**Crystals that contain oxygen and their calculated band gap and volume per atom**

Using GPAW with PBE, the band gap and volume per atom were calculated for 10 crystals that contain oxygen, and the results are collected below.

| crystal | structure | band gap (eV) | volume per atom (Å³) |
|---|---|---|---|
| ZrHfSi2O8 | Cmmm | 1.633 | 10.516 |
| VO2 | I4/m | 0.000 | 12.264 |
| CaMnO3 | Pnma | 0.611 | 10.695 |
| Re2MoO9 | I4/mmm | 0.000 | 13.551 |
| MgCdCo4O6 | P3m1 | 0.000 | 12.668 |
| HfTi2VO8 | Pm | 0.207 | 17.726 |
| KNbO3 | P4mm | 1.597 | 13.445 |
| Ce2ZrO6 | P-3m1 | 1.709 | 12.775 |
| Ca2NbBiO6 | P4/mmm | 0.000 | 15.092 |
| BaSrO2 | P4/mmm | 2.303 | 19.947 |

Within this set, the volume per atom shows no consistent dependence on the band gap.